### Crystals of space group P422 that contain sulfur compared by lattice parameter c and volume per atom

The table lists the lattice parameter c and volume per atom of 6 crystals of space group P422 that contain sulfur, calculated with PBEsol in VASP.

```
crystal     c (Å)  volume per atom (Å³)
ZrHfSi2S8  5.4790                 17.94
ZrHfGe2S8  5.5926                 18.65
ZrHfTi2S8  5.9383                 18.94
ZrHfTa2S8  5.9564                 19.10
TaNbS8     6.0937                 18.23
ZrVS8      6.1999                 18.04
```

The largest lattice parameter c in the table is that of ZrVS8, 6.1999 Å, and the smallest is that of ZrHfSi2S8, 5.4790 Å. Comparing the lattice parameter c with the volume per atom for these crystals gives no clear relation. Not all of these crystals are necessarily possible to make, and this is not shown by calculations of this kind. Some exist only on paper.